**Crystals of four elements: net spin moments per atom**

Here we compare net spin moments per atom for 9 crystals of four elements. The values come from calculations with LDA, run in SIESTA. The structures were relaxed beforehand with PBE, a different method. The mean atomic mass is not a calculated result. It follows from the formula.

| crystal | structure | net moment per atom (μB) | mean atomic mass (u) |
|---|---|---|---|
| ZrTi3W4Si8 | Pm | 0.00 | 74.7 |
| MgCoGe2N4 | Cm | 0.27 | 35.6 |
| FeNi3Pd3Pt | P-4m2 | 0.79 | 93.3 |
| Li4MnCo3O8 | R-3m | 0.13 | 24.2 |
| FeCo2NiPt4 | P-4m2 | 1.02 | 126.6 |
| BaSrMn2O6 | P-6m2 | 0.58 | 43.1 |
| Ti2TaNbCo8 | P3m1 | 0.19 | 70.1 |
| Co2Ni6Pd3Pt | Pmm2 | 0.75 | 82.0 |
| BaCaMn2O6 | P-6m2 | 0.57 | 38.3 |

Compare the two ends. FeCo2NiPt4 shows the largest net spin moment per atom, 1.02 μB. ZrTi3W4Si8 shows the smallest net spin moment per atom, 0.00 μB. Crystals with a higher mean atomic mass mostly have a larger net spin moment per atom as well. The trend is not strict.

One exception is ZrTi3W4Si8 compared with MgCoGe2N4. The mean atomic mass of ZrTi3W4Si8 is higher (74.7 u against 35.6 u). Its net spin moment per atom, 0.00 μB, is still smaller than the 0.27 μB of MgCoGe2N4. Group the crystals by whether they contain platinum. There are 3 that do, with a mean net spin moment per atom of 0.85 μB. The others have a mean of 0.29 μB.